Calculated electron affinity, ionisation energy and band gap of films that contain nitrogen

We begin with a table of 11 films that contain nitrogen, giving the electron affinity, ionisation energy and band gap of each as calculated with r2SCAN in the program VASP. It should be borne in mind that the atomic positions and cell shapes come from a prior relaxation with PBEsol.

```
crystal,crystal structure,film,electron affinity (eV),ionisation energy (eV),band gap (eV)
Li4HN(001),–,"10 Å, Li at the surface",1.22,2.422,1.2
ScAlN2(010),Pmmn,8.7 Å,2.56,4.105,1.5
YScIn2N4(11-20),–,"7 Å, Y at the surface",2.77,4.249,1.5
GaInAsN(11-20),–,"7 Å, As at the surface",4.43,4.662,0.2
In3SbPN(11-20),P3m1,6.1 Å,4.52,4.803,0.3
Ta3N5(001),–,"10 Å, Ta at the surface",3.31,4.842,1.5
Ga2PN(100),Pmn2_1,7.0 Å,3.53,5.836,2.3
Si3N4(0001),–,"7 Å, N at the surface",3.64,6.007,2.4
BN(10-10),wurtzite,8.8 Å,2.27,6.565,4.3
Al2BN3(10-10),–,"8 Å, B at the surface",2.99,6.712,3.7
TaNO(001),P2_1/c,5.1 Å,4.86,7.139,2.3
```

Crystals with a larger band gap tend, on the whole, to have a higher ionisation energy as well. Compare ScAlN2(010) with In3SbPN(11-20). The band gap of ScAlN2(010) is larger (1.5 eV against 0.3 eV), while its ionisation energy is lower (4.105 eV against 4.803 eV). The ionisation energy is highest for TaNO(001) (7.139 eV) and lowest for Li4HN(001) (2.422 eV).